Results for films with (010) faces: surface energy, work function and density of states near the Fermi level

The values in the table come from PBE calculations in VASP 6.6.1 and give the surface energy, work function and density of states near the Fermi level of 11 films with (010) faces.

| crystal | crystal structure | film | surface energy (J/m²) | work function (eV) | DOS within 0.2 eV of the Fermi level (states/eV per atom) |
|---|---|---|---|---|---|
| PtIrSi2(010) | P2_1/m | 7.2 Å | 1.85 | 4.8 | 0.43 |
| VPt2(010) | Immm | 9.5 Å | 2.66 | 4.8 | 1.20 |
| Nb2WMo2(010) | Fmm2 | 6.8 Å | 2.71 | 4.7 | 1.01 |
| Si5GeC2(010) | Cm | 10.6 Å | 0.88 | 4.6 | 0.21 |
| Fe2NiPt(010) | C2/m | 5.4 Å | 1.99 | 4.5 | 0.96 |
| W2MoSi3Ge3(010) | Cm | 9.3 Å | 1.88 | 4.4 | 0.61 |
| TiMoP2(010) | Imm2 | 6.6 Å | 2.20 | 4.4 | 0.75 |
| TiTa4WC6(010) | C2/m | 4.7 Å | 3.43 | 4.2 | 0.67 |
| ZrWSi2(010) | Pmc2_1 | 5.0 Å | 1.85 | 4.0 | 0.51 |
| Mg2PdPt(010) | C2/m | 7.5 Å | 1.08 | 3.7 | 0.42 |
| Hf3CN2(010) | Immm | 4.6 Å | 1.70 | 2.6 | 0.40 |

The density of states near the Fermi level ranges from 0.21 states/eV per atom for Si5GeC2(010) to 1.20 states/eV per atom for VPt2(010). The density of states near the Fermi level and the surface energy largely go together: a higher density of states near the Fermi level usually comes with a higher surface energy. VPt2(010) and TiTa4WC6(010) go against this tendency: VPt2(010) has the higher density of states near the Fermi level (1.20 states/eV per atom against 0.67 states/eV per atom), yet its surface energy is lower (2.66 J/m² against 3.43 J/m²). Averaged over the 4 crystals that contain silicon, the density of states near the Fermi level is 0.44 states/eV per atom, compared with 0.77 states/eV per atom for the rest.